Listed are 9 crystals that contain copper with their Fermi velocity, longitudinal speed of sound, elastic constant C33 and density of states near the Fermi level, all computed at the PBEsol level in SIESTA.

| crystal | structure | mean Fermi velocity (×10⁵ m/s) | longitudinal speed of sound (km/s) | C33 (GPa) | DOS within 0.2 eV of the Fermi level (states/eV per atom) |
|---|---|---|---|---|---|
| Al2CuRu | P4/mmm | 6.543 | 6.5 | 249.15 | 0.3 |
| TiAlCoCu | P4mm | 3.027 | 6.3 | 221.75 | 0.7 |
| SrCuO2 | P4/mmm | 6.592 | 6.2 | 180.21 | 0.2 |
| CuGePF | P4/mmm | 11.342 | 5.5 | 322.39 | 0.2 |
| CuO | wurtzite | 2.333 | 5.4 | 282.64 | 1.1 |
| InNi2Cu | P4/mmm | 4.191 | 5.2 | 205.44 | 0.4 |
| InCuSeS | P3m1 | 2.619 | 4.0 | 109.92 | 0.2 |
| CaCuSe2 | P4/mmm | 5.750 | 4.0 | 57.90 | 0.4 |
| InCuTeS | R3m | 3.383 | 3.7 | 90.48 | 0.3 |

The highest elastic constant C33 belongs to CuGePF (322.39 GPa), the lowest elastic constant C33 to CaCuSe2 (57.90 GPa). Longitudinal speed of sound and elastic constant C33 tend to rise together: a higher longitudinal speed of sound mostly means a higher elastic constant C33. Al2CuRu and CuGePF run against the tendency. Al2CuRu has the higher longitudinal speed of sound, 6.5 km/s against 5.5 km/s, yet the lower elastic constant C33, 249.15 GPa against 322.39 GPa. The 3 crystals that contain indium have a mean elastic constant C33 of 135.28 GPa, the others one of 219.01 GPa.